**A table of crystals of space group R3m that contain nitrogen: refractive index, minimum optical phonon frequency and band gap**

Using PBEsol in VASP, we calculated the refractive index, minimum optical phonon frequency and band gap of 11 crystals of space group R3m that contain nitrogen, and the results are collected in the table below.

| crystal | long-wavelength refractive index | min. optical phonon at Γ (cm⁻¹) | band gap (eV) |
|---|---|---|---|
| KCNO | 1.44 | 116 | 4.430 |
| NaCNO | 1.48 | 117 | 4.388 |
| LiCNO | 1.61 | 89 | 4.653 |
| AgCNO | 1.87 | 53 | 1.698 |
| CuCNO | 2.06 | -99 | 1.354 |
| BaSrBrN | 2.35 | 68 | 1.489 |
| YScN2 | 2.61 | 112 | 2.138 |
| ScInN2 | 2.67 | 106 | 1.264 |
| YAlB2N4 | 2.77 | -64 | 1.530 |
| AlB4P4N | 2.93 | 123 | 0.963 |
| Y2ScInN4 | 3.17 | 92 | 0.768 |

The band gap and the refractive index pull in opposite directions for most of these crystals, a larger band gap generally coming with a lower refractive index. The trend is not without exceptions. The band gap of YScN2 is larger than that of CuCNO, 2.138 eV compared with 1.354 eV, but the refractive index of YScN2 is higher: 2.61 against 2.06. No crystal in the table has a refractive index above that of Y2ScInN4, which comes to 3.17, and none falls below that of KCNO, at 1.44. The phonon frequencies are tabulated below. By convention, imaginary frequencies are given as negative numbers, and any such value indicates that the structure is unstable in this arrangement. It is worth remembering that such calculations say nothing about whether every one of these crystals can be synthesised. Some are known only as predictions.